Layer spacing, mean nearest-neighbour distance and energy above the bulk of sheets that contain sulfur

Calculated values of the layer spacing, mean nearest-neighbour distance and energy above the bulk are reported for 16 sheets that contain sulfur. All calculations were performed with VASP at the rev-vdW-DF2 level.

```
crystal,form,layer spacing (Å),mean nearest-neighbour distance (Å),energy above the bulk (J/m²)
Ga2NiS4,2 layers,12.023,2.2820,0.27
Ge3SnAsS2Cl,2 layers,10.697,2.4960,0.44
W2SeS3,3 layers,6.310,2.4348,0.39
Cu2TeS,4 layers,5.620,2.3833,0.61
ZrSO,2 layers,5.234,2.2806,0.60
Ga3In3Se4S2,2 layers,8.186,2.4971,0.25
CoSO,2 layers,4.629,2.0225,0.67
MoS2,3 layers,6.191,2.4087,0.38
PtS2,2 layers,4.993,2.3977,0.41
Ge4Se3S,2 layers,5.466,2.5206,0.50
TaMoSe2S2,3 layers,6.274,2.4753,0.40
Ga2AgSbS5,2 layers,15.807,2.4071,0.30
VSbS4,2 layers,5.766,2.3879,0.29
Hf3Te2Se3S,2 layers,6.391,2.6705,0.33
SnSeS,3 layers,5.982,2.6540,0.31
SnPS3,3 layers,6.447,2.2249,0.26
```

Among the crystals listed, CoSO exhibits the highest energy above the bulk, at 0.67 J/m², while Ga3In3Se4S2 exhibits the lowest, at 0.25 J/m². A higher energy above the bulk is generally accompanied by a smaller layer spacing, although the trend is not strict. An exception is provided by Ge3SnAsS2Cl and VSbS4: Ge3SnAsS2Cl has the higher energy above the bulk (0.44 J/m² against 0.29 J/m²), yet its layer spacing is larger (10.697 Å against 5.766 Å). A mean energy above the bulk of 0.27 J/m² is found for the 3 crystals that contain gallium, and of 0.43 J/m² for the others.